Crystals that contain arsenic: minimum direct gap and formation energy

Calculations with PBE in VASP 6.6.1 gave the minimum direct gap and formation energy listed here. The table holds 10 crystals that contain arsenic.

| crystal | minimum direct gap (eV) | formation energy (eV/atom) |
|---|---|---|
| Al6GaSbAs6 (Imm2) | 0.96 | -0.40 |
| Ga2BAsN4 (Pm) | 1.66 | -0.02 |
| In6AsP5 (C222) | 0.26 | -0.23 |
| ZnSiAsP (I2_12_12_1) | 1.27 | -0.25 |
| BeSiAs2 (I-42d) | 1.07 | -0.21 |
| Al3In3AsP5 (Pmm2) | 1.21 | -0.40 |
| Na2LiGaAs2 (Cmce) | 0.65 | -0.56 |
| B4SbAs2P (Pmm2) | 0.80 | 0.03 |
| GaInAsP (Pmc2_1) | 0.32 | -0.29 |
| Na2TaAsO6 (R-3) | 2.47 | -2.00 |

The highest formation energy in the table belongs to B4SbAs2P. The lowest belongs to Na2TaAsO6. Knowing the minimum direct gap of a crystal here does not help to guess its formation energy.